# Calculated maximum shift of a host atom and maximum gap near the Fermi level of hafnium interstitials

This table lists the maximum shift of a host atom and maximum gap near the Fermi level of 8 hafnium interstitials, which I calculated with PBEsol in VASP.

| crystal | crystal structure | defect | max. shift of a host atom (Å) | max. gap near the Fermi level (eV) |
|---|---|---|---|---|
| CaHfO2F2 | R3m | Hf interstitial, cell of 25 atoms | 0.17 | 3.483 |
| HfO2 | P4_2/nmc | Hf interstitial, +3% biaxial strain in the (001) plane, cell of 25 atoms | 0.20 | 2.317 |
| Zr2HfTiO8 | I-4 | Hf interstitial, cell of 25 atoms | 0.27 | 2.289 |
| Zr3HfO8 | Pmm2 | Hf interstitial, cell of 25 atoms | 0.29 | 1.515 |
| HfWO5 | C2/m | Hf interstitial, cell of 29 atoms | 0.77 | 2.087 |
| Sc4ZrHfO10 | Amm2 | Hf interstitial, cell of 33 atoms | 0.83 | 2.504 |
| Hf5GeN8 | Pm | Hf interstitial, cell of 29 atoms | 1.82 | 1.376 |
| HfZn4SiO8 | I-4 | Hf interstitial, cell of 29 atoms | 1.85 | 0.860 |

I find the largest maximum gap near the Fermi level for the Hf interstitial in CaHfO2F2 (3.483 eV) and the smallest maximum gap near the Fermi level for the Hf interstitial in HfZn4SiO8 (0.860 eV). Crystals with a larger maximum gap near the Fermi level mostly have a smaller maximum shift of a host atom. Compare the Hf interstitial in Sc4ZrHfO10 with the Hf interstitial in Zr2HfTiO8. With 2.504 eV against 2.289 eV, the Hf interstitial in Sc4ZrHfO10 has a larger maximum gap near the Fermi level, yet its maximum shift of a host atom of 0.83 Å is larger than the 0.27 Å of the Hf interstitial in Zr2HfTiO8.